You'll find 9 sheets that contain tellurium listed below together with their electron affinity and ionisation energy, each calculated with HSEsol using VASP. Bear in mind that the structures were relaxed with a different method, PBE+D3(BJ), before these runs.

```
crystal                              form  electron affinity (eV)  ionisation energy (eV)
Sb2Te3                           2 layers                     4.1                    4.93
Sb2Te2O                      single layer                     3.7                    5.06
GaTe        turned 180°, Te over a hollow                     3.8                    5.21
Sb2Te2Se                     single layer                     4.3                    5.23
Bi3SbTe6                         2 layers                     4.5                    5.23
Cr2SiGeTe6                   single layer                     4.2                    5.29
BiSb3Te6                     single layer                     4.3                    5.35
Sb2TeSe2                         2 layers                     4.7                    5.41
Bi2Te3                       single layer                     4.3                    5.87
```

There is a general tendency for the ionisation energy to be higher where the electron affinity is larger. Bi3SbTe6 has a larger electron affinity than BiSb3Te6 (4.5 eV against 4.3 eV), but its ionisation energy, 5.23 eV, is lower than that of BiSb3Te6, 5.35 eV. Bi2Te3 has the highest ionisation energy in the table, at 5.87 eV, and Sb2Te3 the lowest, at 4.93 eV.